This page gathers density, mean nearest-neighbour distance and maximum atomic spin moment for 9 crystals of three elements. None of these numbers are measured. They come from PBE calculations run in GPAW 26.7.0.

| crystal | density (g/cm³) | mean nearest-neighbour distance (Å) | max. spin moment of an atom (μB) |
|---|---|---|---|
| NiAg2Pd (Pmmm) | 10.26 | 2.74 | 0.440 |
| NiCuRh (I4mm) | 9.92 | 2.55 | 0.664 |
| Fe2CoNi (P3m1) | 8.33 | 2.50 | 2.510 |
| LaMnCo (Imma) | 8.05 | 2.73 | 2.724 |
| Zr2VZn3 (R-3m) | 7.02 | 2.75 | 1.231 |
| NbMnB2 (Amm2) | 7.01 | 2.05 | 1.937 |
| Al3FeCo4 (Im-3m) | 6.65 | 2.47 | 2.645 |
| La2Al3Fe (R-3m) | 5.37 | 2.96 | 2.385 |
| NaCrS2 (R-3m) | 3.20 | 2.54 | 2.759 |

If you compare pairs of crystals, the one with the higher density mostly has the smaller maximum atomic spin moment. Compare LaMnCo with La2Al3Fe: LaMnCo has a higher density (8.05 g/cm³ versus 5.37 g/cm³), and still its maximum atomic spin moment of 2.724 μB is larger than the 2.385 μB of La2Al3Fe.

Another exception is Fe2CoNi: it has a higher density than Zr2VZn3 (8.33 g/cm³ versus 7.02 g/cm³), but its maximum atomic spin moment is larger (2.510 μB versus 1.231 μB). Averaged over the 3 crystals that contain nickel, the maximum atomic spin moment is 1.205 μB, compared with 2.280 μB for the rest. The largest maximum atomic spin moment in the table belongs to NaCrS2 (2.759 μB). The smallest maximum atomic spin moment belongs to NiAg2Pd (0.440 μB).